Band gap, ionisation energy and electron affinity across a set of films with (11-20) faces

Here are the band gap, ionisation energy and electron affinity I got for 11 films with (11-20) faces. All values were calculated in GPAW with PBE. The geometries came from an earlier relaxation with PBEsol.

| crystal | crystal structure | film | band gap (eV) | ionisation energy (eV) | electron affinity (eV) |
|---|---|---|---|---|---|
| Hg2SeS(11-20) | P3m1 | 8.5 Å | 0.95 | 5.5 | 4.57 |
| Hg2TeSe(11-20) | P3m1 | 11.2 Å | 0.57 | 5.1 | 4.53 |
| Zn2CdHgS4(11-20) | P3m1 | 9.8 Å | 1.62 | 5.8 | 4.17 |
| CdHgTeS(11-20) | P3m1 | 6.6 Å | 1.41 | 5.5 | 4.13 |
| AlGa2As2P(11-20) | P3m1 | 7.9 Å | 1.10 | 5.2 | 4.12 |
| Cd3TeSe2(11-20) | P3m1 | 8.8 Å | 1.42 | 5.5 | 4.09 |
| BeGeAs2(11-20) | P3m1 | 3.8 Å | 1.52 | 5.4 | 3.91 |
| ZnS(11-20) | wurtzite | 9.5 Å | 2.72 | 6.2 | 3.46 |
| Al2O3(11-20) | R-3 | 4.8 Å | 3.56 | 7.0 | 3.40 |
| Cd2PI(11-20) | P3m1 | 4.3 Å | 2.37 | 5.6 | 3.18 |
| Si(11-20) | P6_3/mmc | 5.7 Å, H-capped | 2.20 | 5.2 | 3.04 |

There was a general tendency for a larger band gap to go with a smaller electron affinity. One exception was Zn2CdHgS4(11-20): its band gap was larger than that of AlGa2As2P(11-20) (1.62 eV against 1.10 eV), yet its electron affinity was larger (4.17 eV against 4.12 eV). The smallest electron affinity belonged to Si(11-20) (3.04 eV) and the largest electron affinity to Hg2SeS(11-20) (4.57 eV).